Work function and density of states near the Fermi level, films with (110) faces

The table below holds work function and density of states near the Fermi level for 18 films with (110) faces. All values were calculated with vdW-DF using SIESTA 5.4.2. Before the runs, all structures had been relaxed with PBEsol.

```
crystal        crystal structure                     film  work function (eV)  DOS within 0.2 eV of the Fermi level (states/eV per atom)
RuOsB4(110)                 Pmm2                   12.2 Å                5.33                                                      0.302
AlNi2Si(110)                   –   8 Å, Si at the surface                4.81                                                      0.449
La2Ni3(110)                 Cmce                    8.8 Å                2.34                                                      1.004
TiN(110)               rock salt                    5.9 Å                3.11                                                      0.497
SrZn2N2(110)                P2/m                    5.1 Å                2.17                                                      0.063
Al2Ni3Sn(110)                  –  12 Å, Sn at the surface                4.02                                                      0.488
LuAlNiRe(110)              F-43m                    6.7 Å                3.46                                                      0.955
Ni4W(110)                   I4/m                    8.0 Å                4.05                                                      1.138
AlFeNi2(110)                   –   8 Å, Fe at the surface                4.31                                                      0.890
Fe3Co2Ni(110)             P4/mmm                    8.0 Å                4.59                                                      0.702
Al2FeNi3(110)                  –  12 Å, Fe at the surface                4.42                                                      0.654
Fe2PdPt(110)                Pmmm                    6.5 Å                4.85                                                      0.836
AlNi(110)                      –   8 Å, Al at the surface                4.52                                                      0.520
CoSi(110)              CsCl type                   11.7 Å                4.74                                                      0.618
Al2Ni3Pt(110)                  –  12 Å, Pt at the surface                4.92                                                      0.593
AlGaNi2(110)                   –   8 Å, Ga at the surface                4.57                                                      0.527
CoNiB(110)                  Fmmm                    7.1 Å                4.62                                                      0.979
FeNi(110)                 P4/mmm                   10.5 Å                4.42                                                      0.885
```

Range of work function: from 2.17 eV for SrZn2N2(110) to 5.33 eV for RuOsB4(110). Density of states near the Fermi level versus work function: no discernible pattern. Work function is almost the same for AlGaNi2(110) and CoNiB(110), 4.57 eV and 4.62 eV. Density of states near the Fermi level differs clearly: 0.527 states/eV per atom and 0.979 states/eV per atom.